The table lists the longitudinal speed of sound and bulk modulus of 9 crystals with the antifluorite structure. We calculate all values with LDA in SIESTA 5.4.2.

```
crystal  longitudinal speed of sound (km/s)  bulk modulus (GPa)
In2Cd                                  2.76                  49
Ga2Au                                  3.43                  96
Mg2Pb                                  3.77                  42
Mg2Cu                                  4.33                  47
Zn2Si                                  4.78                  94
Al2Au                                  4.84                 124
Ir2P                                   5.35                 327
Ru2P                                   6.21                 282
Al2Co                                  6.85                 131
```

Al2Co has the highest longitudinal speed of sound in the table (6.85 km/s), and In2Cd has the lowest longitudinal speed of sound (2.76 km/s). A higher longitudinal speed of sound mostly goes with a higher bulk modulus in this set. Compared with In2Cd, Mg2Pb has a higher longitudinal speed of sound (3.77 km/s against 2.76 km/s), yet a lower bulk modulus (42 GPa against 49 GPa), contrary to the trend.